# A table of band gap, electron affinity and ionisation energy for films with (001) faces

For 9 films with (001) faces, the band gap, electron affinity and ionisation energy were computed with r2SCAN. The program used was GPAW 26.7.0. The table summarises the results.

```
crystal,crystal structure,film,band gap (eV),electron affinity (eV),ionisation energy (eV)
GeO2(001),P4_12_12,12.6 Å,2.77,5.59,8.36
AgReO4(001),I4_1/a,11.3 Å,2.21,5.11,7.33
OsS2(001),Pa-3,11.2 Å,0.69,4.39,5.08
TiO2(001),Pnma,4.5 Å,2.57,4.08,6.65
SiSn(001),Pmma,"12.2 Å, H-capped",0.56,4.04,4.60
Si3Sn(001),Cmcm,"8.0 Å, H-capped",1.40,3.42,4.82
MgHf2O5(001),Cmcm,15.5 Å,4.23,1.42,5.65
AlN(001),rock salt,6.1 Å,3.71,1.29,5.00
NaH(001),rock salt,7.2 Å,3.75,0.62,4.37
```

When we compare electron affinity and ionisation energy, we find that the two tend to rise together: a larger electron affinity mostly goes with a higher ionisation energy. The tendency does not hold for every pair. Compare SiSn(001) and MgHf2O5(001): SiSn(001) has the larger electron affinity (4.04 eV against 1.42 eV), while its ionisation energy is lower (4.60 eV against 5.65 eV). The ionisation energy ranges from 4.37 eV for NaH(001) to 8.36 eV for GeO2(001).